Covered here: 6 crystals of two elements, each with its band gap, density and mean nearest-neighbour distance as calculated by PBE+D3(BJ) in VASP 6.6.1.

| crystal | structure | band gap (eV) | density (g/cm³) | mean nearest-neighbour distance (Å) |
|---|---|---|---|---|
| SnC3 | P-6m2 | 0.0 | 4.10 | 1.8719 |
| BiF3 | P6_3/mmc | 5.2 | 8.47 | 2.3586 |
| CuI | zinc blende | 1.3 | 5.94 | 2.5855 |
| PtAs2 | I4/mmm | 0.0 | 10.97 | 2.7094 |
| HfTe3 | P2_1/m | 0.0 | 8.40 | 2.9028 |
| LaBr3 | P6_3/m | 3.1 | 5.14 | 3.0907 |

Between band gap and density, the table shows no evident link.